Crystals with the Heusler structure that contain molybdenum: product of resistivity and mean free path, Drude plasma energy, density and lattice parameter a

For this table I ran the unnamed code with PBEsol on 8 crystals with the Heusler structure that contain molybdenum and took their product of resistivity and mean free path, Drude plasma energy, density and lattice parameter a from the output.

| crystal | resistivity × mean free path (×10⁻¹⁶ Ω m²) | Drude plasma energy (eV) | density (g/cm³) | a (Å) |
|---|---|---|---|---|
| Ti2NiMo | 14.2 | 3.702 | 7.4 | 6.0809 |
| Mo2SiGe | 4.3 | 7.825 | 8.5 | 6.1123 |
| Ti2CuMo | 9.0 | 4.655 | 7.3 | 6.1499 |
| Ti2RuMo | 5.9 | 7.294 | 8.3 | 6.1656 |
| RuWMo2 | 4.9 | 7.400 | 13.2 | 6.2179 |
| TiNbMo2 | 5.2 | 7.828 | 8.7 | 6.3210 |
| TaNbMo2 | 6.5 | 8.246 | 11.9 | 6.3900 |
| Ta2WMo | 6.8 | 8.116 | 16.2 | 6.4024 |

I see a general trend: a larger lattice parameter a usually comes with a higher Drude plasma energy. An exception I noticed is Ti2RuMo: its lattice parameter a of 6.1656 Å is above the 6.1123 Å of Mo2SiGe, but its Drude plasma energy, 7.294 eV, is lower than the 7.825 eV I get for Mo2SiGe. Split by whether they contain titanium, the crystals give mean Drude plasma energies of 5.870 eV (those 4) and 7.897 eV (the rest).